Below are density and minimum optical phonon frequency for 8 crystals of three elements. All numbers come from our own PBEsol+D3(BJ) calculations in VASP 6.6.1.

```
crystal     structure  density (g/cm³)  min. optical phonon at Γ (cm⁻¹)
ZnBeS2          P-4m2             3.56                            140.9
LiAlSi   half-Heusler             2.08                            363.5
MgGeP2          I-42d             3.07                             92.2
InBP2           P-4m2             4.56                            109.3
Al4As3P          Amm2             3.48                             67.3
Hg2TeSe           R3m             8.22                             16.4
NaAlH4         I4_1/a             1.46                            129.8
In2SeS            R3m             5.43                             43.4
```

We see a general tendency for a higher density to go with a lower minimum optical phonon frequency. Not every pair follows the pattern. For ZnBeS2 and MgGeP2, the densities are 3.56 g/cm³ and 3.07 g/cm³, so ZnBeS2 has the higher density, yet the minimum optical phonon frequencies are 140.9 cm⁻¹ and 92.2 cm⁻¹, and the minimum optical phonon frequency of ZnBeS2 is the higher one.